We computed the density of states near the Fermi level and work function of 12 single layers at the LDA level in SIESTA 5.4.2, and the table gathers the values. Structural relaxation was carried out separately, with rev-vdW-DF2, ahead of these calculations.

```
crystal   DOS within 0.2 eV of the Fermi level (states/eV per atom)  work function (eV)
Ta2PdSe6                                                       0.14                5.40
TaCrTe4                                                        0.32                4.96
MnPSe3                                                         0.40                4.96
CrPt3Se8                                                       0.50                5.68
CrAsSe4                                                        0.51                5.84
CrTe2                                                          0.65                5.35
Fe2NiSe3                                                       0.66                4.48
TiCl3                                                          0.67                5.36
VMoTe4                                                         0.69                5.19
TiMoTe4                                                        0.72                5.31
CoSnCl6                                                        0.82                6.44
FeI2                                                           1.29                5.03
```

At the top end of the density of states near the Fermi level values sits FeI2 with 1.29 states/eV per atom. At the bottom end is Ta2PdSe6 with 0.14 states/eV per atom. The density of states near the Fermi level and the work function do not appear to be related in any systematic way here. The 5 crystals that contain selenium have a mean density of states near the Fermi level of 0.44 states/eV per atom, compared with 0.74 states/eV per atom for the rest.